## Table of shear modulus and elastic constant C44 for crystals of space group P3m1 that contain phosphorus

For 14 crystals of space group P3m1 that contain phosphorus I calculated the shear modulus and elastic constant C44 with SevenNet-l3i5, using SevenNet 0.13.0. The results are in the table below.

| crystal | shear modulus (GPa) | C44 (GPa) |
|---|---|---|
| AlGa3Sb3P | 20.49 | 18.66 |
| In6As5P | 22.96 | 20.69 |
| AlInSbP | 24.32 | 21.00 |
| Al5GaAs5P | 21.45 | 21.97 |
| Ga2InAs2P | 29.63 | 26.68 |
| Al2InAsP2 | 32.67 | 27.27 |
| Ga6As5P | 30.97 | 27.48 |
| Al6As5P | 32.63 | 28.49 |
| AlGaInP3 | 35.95 | 30.88 |
| Al2InP3 | 36.84 | 31.13 |
| Al2Ga4P3N3 | 40.38 | 45.07 |
| Ti2NbP2C | 69.49 | 102.63 |
| Ta2VWP4 | 105.53 | 141.14 |
| Ta2CrWP4 | 96.68 | 147.15 |

Of all entries, Ta2VWP4 has the highest shear modulus, at 105.53 GPa, and AlGa3Sb3P has the lowest, at 20.49 GPa. Crystals with a higher shear modulus mostly have a higher elastic constant C44 as well, though not in every case. One exception is In6As5P: its shear modulus is higher than that of Al5GaAs5P (22.96 GPa against 21.45 GPa), yet its elastic constant C44 is lower (20.69 GPa against 21.97 GPa). Mean shear modulus: 30.59 GPa for the 8 crystals that contain aluminium, 59.21 GPa for all others. Al6As5P 32.63 GPa, Ga6As5P 30.97 GPa, In6As5P 22.96 GPa: replacing one element by heavier members of its group lowers the shear modulus at every step.

Whether these crystals can all be made is outside what the calculations show, and a few of them exist only on paper.